**Effective hole mass, minimum optical phonon frequency and bulk modulus of crystals that contain hydrogen**

Here we consider 9 crystals that contain hydrogen and report their effective hole mass, minimum optical phonon frequency and bulk modulus, which were calculated at the PBEsol level with Quantum ESPRESSO 7.5.

| crystal | structure | hole mass (mₑ) | min. optical phonon at Γ (cm⁻¹) | bulk modulus (GPa) |
|---|---|---|---|---|
| SrAsH | R3m | 0.231 | 121 | 37.1 |
| SrPH | R3m | 0.301 | 163 | 41.0 |
| BaPH | R3m | 0.323 | 137 | 35.6 |
| SrAlSiH | P3m1 | 0.502 | 159 | 54.7 |
| CsSrH3 | cubic perovskite | 0.778 | 65 | 20.9 |
| Sr2H2BrCl | P4mm | 0.789 | 90 | 39.5 |
| AlHO2 | Pmn2_1 | 1.136 | 257 | 179.3 |
| LiHF2 | R-3m | 4.005 | 156 | 50.7 |
| Ba2RuH6 | Fm-3m | 4.800 | 99 | 45.2 |

In most cases, a crystal with a higher minimum optical phonon frequency than another also has a higher bulk modulus. Not every pair follows this pattern. Although SrPH has a higher minimum optical phonon frequency than LiHF2, 163 cm⁻¹ versus 156 cm⁻¹, its bulk modulus of 41.0 GPa is lower than that of LiHF2, which is 50.7 GPa. The highest minimum optical phonon frequency in the table belongs to AlHO2 (257 cm⁻¹), and the lowest to CsSrH3 (65 cm⁻¹).